# Results for crystals that contain strontium: minimum direct gaps

Entries: 14 crystals that contain strontium. Columns: minimum direct gaps, as calculated with LDA in FLEUR MaX-R8.1. Geometries come from an earlier relaxation with PBE. The mean atomic mass follows directly from the formula and is not a calculated value.

| crystal | structure | minimum direct gap (eV) | mean atomic mass (u) |
|---|---|---|---|
| SrHfO3 | Imma | 3.882 | 63 |
| SrHfTiPbO6 | F-43m | 2.456 | 62 |
| SrCaSn2O6 | P4/mmm | 1.094 | 46 |
| Sr2TaAlO6 | Fm-3m | 3.515 | 48 |
| BaSrZr2O6 | P4/mmm | 3.399 | 50 |
| BaSrF4 | R-3m | 6.247 | 50 |
| BaSrHfTiO6 | F-43m | 2.351 | 55 |
| BaSrHfTiO6 | Pmmm | 2.341 | 55 |
| Sr2TiPbO6 | P4/mmm | 0.719 | 53 |
| SrCaZr2O6 | P4/mmm | 3.517 | 41 |
| Sr4P2O | I4/mmm | 1.176 | 61 |
| SrTiO3 | I4/mcm | 1.832 | 37 |
| Sr2TiPbO6 | Fm-3m | 1.665 | 53 |
| Sr2TaInO6 | C2/m | 3.694 | 57 |

The minimum direct gap ranges from 0.719 eV for Sr2TiPbO6 (P4/mmm) to 6.247 eV for BaSrF4. No clear link between the mean atomic mass and the minimum direct gap is visible here. Crystals that contain titanium, 6 in all, show a mean minimum direct gap of 1.894 eV. For the others the mean is 3.316 eV.